**Calculated band gaps for crystals of space group C2/m that contain silicon**

For 8 crystals of space group C2/m that contain silicon, the band gaps given here were computed at the WC level using SIESTA. Before these calculations, all structures were relaxed with PBE. Of the quantities listed, the mean atomic mass is the one determined by the formula and not by the calculations.

```
crystal     band gap (eV)  mean atomic mass (u)
YAlSi2O7            4.405                    26
LuYSi2O7            4.692                    39
W2MoSi6             0.000                    70
Si3Ge               0.451                    39
ZrHfSi2O8           1.385                    38
TaReSi4             0.000                    80
TiTaSi4             0.000                    57
ZrHfCo4Si4          0.000                    62
```

Splitting the table by whether the crystals contain oxygen gives mean band gaps of 3.494 eV for those 3 and 0.090 eV for the rest. Taken as a whole, the entries with a larger band gap show a lower mean atomic mass in most cases. LuYSi2O7 and ZrHfSi2O8 run counter to this tendency. LuYSi2O7 has the larger band gap of the two, 4.692 eV against 1.385 eV, but a higher mean atomic mass, 39 u against 38 u.